Table of work function, mean nearest-neighbour distance and surface energy for films with (100) faces

The table lists the work function, mean nearest-neighbour distance and surface energy of 8 films with (100) faces, as calculated with PBE in VASP.

| crystal | crystal structure | film | work function (eV) | mean nearest-neighbour distance (Å) | surface energy (J/m²) |
|---|---|---|---|---|---|
| LaSi(100) | Cmcm | 6.9 Å | 3.5 | 2.76 | 1.2 |
| YTiSi(100) | P4/nmm | 6.1 Å | 3.5 | 2.72 | 1.6 |
| NbWSi4(100) | C2/m | 12.1 Å | 4.3 | 2.58 | 2.1 |
| ZrTiSi2Ge2(100) | C2 | 8.8 Å | 4.1 | 2.58 | 1.4 |
| Ni3Sb(100) | Pmmn | 4.3 Å | 4.5 | 2.53 | 1.1 |
| BaNiCuAs2(100) | I-4m2 | 4.2 Å | 4.4 | 2.49 | 0.6 |
| Ga2SbAsP2(100) | Imm2 | 7.8 Å | 4.9 | 2.47 | 0.5 |
| CuAs2(100) | Pnnm | 7.1 Å | 4.2 | 2.40 | 0.5 |

A mean surface energy of 0.5 J/m² is found for the 3 crystals that contain arsenic. For the others, the mean is 1.5 J/m². Crystals with a higher surface energy mostly have a larger mean nearest-neighbour distance as well. Not all crystals follow this pattern. For NbWSi4(100), the surface energy is 2.1 J/m² and thus higher than the 1.2 J/m² of LaSi(100), while the mean nearest-neighbour distance of NbWSi4(100) (2.58 Å) is smaller than that of LaSi(100) (2.76 Å).